# Minimum direct gap, effective electron mass and effective hole mass of crystals that contain arsenic

Listed are 10 crystals that contain arsenic with their minimum direct gap, effective electron mass and effective hole mass, as calculated with LDA in CP2K 2026.2. The crystal structures were relaxed beforehand with r2SCAN.

| crystal | structure | minimum direct gap (eV) | electron mass (mₑ) | hole mass (mₑ) |
|---|---|---|---|---|
| Al2Ga4As3P3 | P3m1 | 0.67 | 0.099 | 0.195 |
| Al7Sb3As4 | R3m | 0.47 | 0.102 | 0.252 |
| Al4GaB3As8 | Cm | 0.53 | 0.144 | 0.201 |
| YInAsN | P3m1 | 0.72 | 0.127 | 0.181 |
| Al5As4P | R3m | 1.94 | 0.366 | 0.256 |
| Al7As6P | R3m | 1.90 | 0.383 | 0.255 |
| Al6Sb3As2P | Cm | 0.57 | 0.120 | 0.224 |
| Al7As5P2 | R3m | 2.00 | 0.351 | 0.278 |
| CsHgAs3O6 | R3 | 1.75 | 0.996 | 0.937 |
| GaAl3As4 | Cc | 1.25 | 0.092 | 0.183 |

GaAl3As4 has the smallest effective electron mass (0.092 mₑ), and CsHgAs3O6 the largest (0.996 mₑ). In most cases the effective electron mass is larger where the effective hole mass is larger. Although the effective hole mass of Al2Ga4As3P3 is larger than that of YInAsN (0.195 mₑ against 0.181 mₑ), its effective electron mass is smaller (0.099 mₑ against 0.127 mₑ).